**Calculated mean nearest-neighbour distance and surface energy of films with (010) faces that contain tungsten**

The table below lists the mean nearest-neighbour distance and surface energy of 10 films with (010) faces that contain tungsten. All values were calculated with SevenNet-0 in SevenNet.

```
crystal,crystal structure,film,mean nearest-neighbour distance (Å),surface energy (J/m²)
NbWSi4(010),Cmmm,16.1 Å,2.611,1.2
VW(010),Cmmm,8.8 Å,2.624,3.7
TaW(010),Cmmm,13.9 Å,2.745,2.6
TiTaW2(010),Cmm2,6.8 Å,2.684,2.9
WMoSi3Ge(010),Amm2,6.9 Å,2.558,1.1
NbW(010),Cmmm,20.5 Å,2.757,2.6
W2Si3Ge(010),Cmmm,4.0 Å,2.591,1.2
Ta2WMo(010),Immm,9.2 Å,2.718,2.5
TaWSi4(010),Cmmm,15.9 Å,2.606,1.2
TaNbW2Mo2(010),Amm2,9.0 Å,2.707,2.5
```

The surface energy and the mean nearest-neighbour distance tend to increase together. The tendency does not hold for VW(010) and Ta2WMo(010). Of the two, VW(010) has the higher surface energy, at 3.7 J/m² compared with 2.5 J/m². Its mean nearest-neighbour distance, however, is smaller: 2.624 Å compared with 2.718 Å.